Using MACE-MPA-0 as implemented in MACE, we obtain the formation energy and mean nearest-neighbour distance of 19 crystals of space group R-3m, shown in the table.

```
crystal     formation energy (eV/atom)  mean nearest-neighbour distance (Å)
V3Sb2                            -0.13                                2.702
Ag2PSe                            0.22                                2.653
ZrSn3S8                          -0.65                                2.596
MgCdO2                           -1.95                                2.215
Sc4CuAg3O8                       -2.42                                2.062
Fe3Mo3Sn2                         0.20                                2.620
Cr3GeN                           -0.25                                2.054
Li2Pd3SN8                         0.90                                1.889
TiNbCo4                          -0.23                                2.491
MgCu4O5                          -0.98                                2.115
TaMoC2                           -0.25                                2.215
MnAl2B6                          -0.11                                1.904
W3Mo                              0.00                                2.745
Li4AlAgPd2                       -0.36                                2.588
YCuO2                            -2.50                                1.953
Hf2Ta3C5                         -0.85                                2.253
W4C3                              0.15                                2.135
Ga3InCd2O8                       -1.74                                2.069
Ca3ZnO4                          -2.65                                2.338
```

With 0.90 eV/atom, Li2Pd3SN8 tops the table in formation energy, and Ca3ZnO4 comes last with -2.65 eV/atom. Knowing the mean nearest-neighbour distance of a crystal here says little about its formation energy.

For the 6 crystals that contain oxygen, we find a mean formation energy of -2.04 eV/atom. The remaining crystals average -0.10 eV/atom. Cr3GeN and Ga3InCd2O8 have nearly the same mean nearest-neighbour distance (2.054 Å and 2.069 Å), but their formation energy differs clearly (-0.25 eV/atom against -1.74 eV/atom).